**Computed mean nearest-neighbour distance and minimum direct gap for a set of sheets that contain chlorine**

Listed in this table are 6 sheets that contain chlorine, together with their mean nearest-neighbour distance and minimum direct gap. All values were calculated with LDA using SIESTA.

```
crystal	form	mean nearest-neighbour distance (Å)	minimum direct gap (eV)
PbClF	single layer	2.65	4.07
CuCl	single layer	2.31	1.76
Hf2BrN2Cl	2 layers	2.31	2.09
Zr2BrN2Cl	2 layers	2.34	1.73
Ti2BrN2Cl	2 layers	2.20	0.86
NiRuCl6	single layer	2.26	0.44
```

The largest minimum direct gap in the table belongs to PbClF (4.07 eV). The smallest is that of NiRuCl6 (0.44 eV). A tendency is apparent: the mean nearest-neighbour distance is mostly larger in those crystals where the minimum direct gap is larger. An exception is found in Hf2BrN2Cl and Zr2BrN2Cl. The minimum direct gap of Hf2BrN2Cl is larger (2.09 eV against 1.73 eV), but its mean nearest-neighbour distance, at 2.31 Å, is smaller than that of Zr2BrN2Cl, at 2.34 Å.